Crystals that contain scandium: Poisson's ratio, Debye temperature and density

Below are the Poisson's ratio, Debye temperature and density of 8 crystals that contain scandium. All values come from MACE-MPA-0 calculations run in MACE 0.3.16.

| crystal | Poisson's ratio | elastic Debye temperature (K) | density (g/cm³) |
|---|---|---|---|
| ScInCu2S4 (P222_1) | 0.38 | 245.50 | 4.0 |
| Sc3GaN (Pm-3m) | 0.19 | 583.62 | 4.3 |
| Sc3InO6 (R-3) | 0.30 | 580.49 | 4.7 |
| ScGaInN3 (Cm) | 0.31 | 425.65 | 5.4 |
| ScGa4In3O12 (C2/m) | 0.31 | 500.10 | 6.0 |
| La2ScInO6 (P2_1/c) | 0.30 | 448.61 | 6.3 |
| ScNbPt2 (Amm2) | 0.40 | 206.77 | 12.5 |
| ScNiPt4 (Cmmm) | 0.36 | 258.16 | 14.5 |

Broadly speaking, the crystals whose Poisson's ratio is higher are the ones whose Debye temperature is lower. One exception is ScGa4In3O12 compared with La2ScInO6: ScGa4In3O12 has the higher Poisson's ratio of the two (0.31 against 0.30), yet its Debye temperature is higher (500.10 K against 448.61 K). For the Poisson's ratio, the range runs from 0.19 for Sc3GaN up to 0.40 for ScNbPt2.